The table below lists electron affinity, ionisation energy and minimum direct gap for 13 films with (010) faces, all calculated with HSE06@PBE in GPAW 26.7.0. Structural relaxation was done separately and earlier, with PBE.

```
crystal           crystal structure              film  electron affinity (eV)  ionisation energy (eV)  minimum direct gap (eV)
Pb6Se5S(010)                   C2/m            19.7 Å                   4.112                     4.8                      0.7
Si2Sn(010)                     Imm2  18.6 Å, H-capped                   3.689                     4.7                      1.1
Ge2Sn2Te3Se(010)                 Cm             6.5 Å                   3.986                     5.0                      1.1
ZnAs(010)                      Pbca             7.3 Å                   3.659                     5.3                      1.8
AlGaIn2N4(010)                   Cm             6.7 Å                   4.272                     6.2                      2.0
BeCd2Se2S(010)                 Imm2             6.1 Å                   3.572                     5.7                      2.2
Ga2S3(010)                       Cc             9.8 Å                   4.125                     6.9                      2.8
HfGeO4(010)                    Cmmm            13.4 Å                   5.665                     8.7                      3.0
MgZn2O3(010)                   Imm2            19.6 Å                   4.458                     7.6                      3.2
ZrGeO4(010)                    Cmmm             6.8 Å                   5.255                     8.8                      3.6
NbBiO4(010)                    P2/c             5.7 Å                   3.859                     8.1                      4.3
NaAlO2(010)                  Pna2_1             7.1 Å                   2.446                     7.0                      4.6
SiO2(010)                    Pna2_1            10.7 Å                   3.901                     9.5                      5.6
```

In most cases a larger minimum direct gap goes along with a higher ionisation energy. NaAlO2(010) goes against this: its minimum direct gap is larger than that of HfGeO4(010) (4.6 eV against 3.0 eV), yet its ionisation energy is lower (7.0 eV against 8.7 eV). Averaged over the 6 crystals that contain oxygen, the minimum direct gap is 4.0 eV. The others average 1.7 eV. Of all the crystals listed, SiO2(010) has the largest minimum direct gap (5.6 eV) and Pb6Se5S(010) the smallest (0.7 eV).